# Calculated Debye temperature, Young's modulus, longitudinal speed of sound and elastic constant C13 of crystals of three elements

We calculate the Debye temperature, Young's modulus, longitudinal speed of sound and elastic constant C13 of 8 crystals of three elements with PET-MAD-S 1.6, using UPET, and collect the results in the table below.

```
crystal   structure  elastic Debye temperature (K)  Young's modulus (GPa)  longitudinal speed of sound (km/s)  C13 (GPa)
Ta2W2Mo        I4mm                         283.44                 204.75                                4.20      137.9
GePbC2         P3m1                         430.02                 213.33                                5.44       54.5
HfTa3C4      P4/mmm                         476.74                 368.96                                5.62       70.2
LuIn2Ge      P4/mmm                         213.73                  76.57                                3.44       47.2
Ga5GePb2       P3m1                         170.12                  41.60                                3.17       33.0
KHCl2        I4/mcm                         258.27                  24.76                                3.94        9.5
SrWO4      I4_1/amd                         270.73                  63.66                                4.25       37.8
ScAuC        P6_3mc                         282.41                 108.29                                4.16       86.4
```

Sorting by elastic constant C13, we find that the Young's modulus mostly rises along with it. A comparison of Ta2W2Mo and HfTa3C4 runs against this tendency. Ta2W2Mo has the higher elastic constant C13 of the two (137.9 GPa against 70.2 GPa), while its Young's modulus (204.75 GPa) is lower than that of HfTa3C4 (368.96 GPa). The elastic constant C13 spans from 9.5 GPa for KHCl2 to 137.9 GPa for Ta2W2Mo.